**Summary of Debye temperature and Young's modulus for crystals that contain cobalt**

This table holds calculated Debye temperature and Young's modulus for 8 crystals that contain cobalt, obtained with PET-OMat-S in UPET.

```
crystal      structure  elastic Debye temperature (K)  Young's modulus (GPa)
CoNi2Pd           Pmm2                            388                 183.95
TaCo         CsCl type                            262                 136.56
Al2Co3Cu3         Amm2                            401                 148.06
Fe2CoPt           Pmmm                            310                 151.12
TiMnCo4Sn2      P4/mmm                            411                 196.52
CoCu3             Pmmm                            375                 153.97
Sc4Fe3CoRh4       P2/m                            371                 146.08
TiCo6Si3Pb3       P3m1                            272                 104.47
```

A higher Debye temperature tended to go with a higher Young's modulus. Al2Co3Cu3 and CoCu3 went against this. Al2Co3Cu3 had the higher Debye temperature, 401 K against 375 K, but its Young's modulus, 148.06 GPa, was lower than the 153.97 GPa of CoCu3.